We calculate the band gaps of 12 crystals that contain rubidium with PBE in PySCF and collect the values in the table below. A relaxation with PBEsol provides the crystal structures used here. Unlike the other columns, the mean atomic mass follows directly from the formula.

```
crystal       structure  mean atomic mass (u)  band gap (eV)
Rb2MnF6           Fm-3m                    38            3.0
RbKCrF6           F-43m                    32            0.0
RbBr          rock salt                    83            4.3
RbBr2Cl          P4/mmm                    70            1.5
RbI           rock salt                   106            3.9
Rb2KTi3P3Br6      P-62m                    62            0.0
CsRb3CuIrC4        P3m1                    69            0.6
Rb2PtI6           Fm-3m                   125            0.2
Cs2Rb2CuIrC4       P3m1                    74            0.7
RbCl          CsCl type                    60            5.1
Rb2NiF6           Fm-3m                    38            1.9
RbIBr2           P4/mmm                    93            1.2
```

Across these crystals, the mean atomic mass does not follow the band gap in any clear way.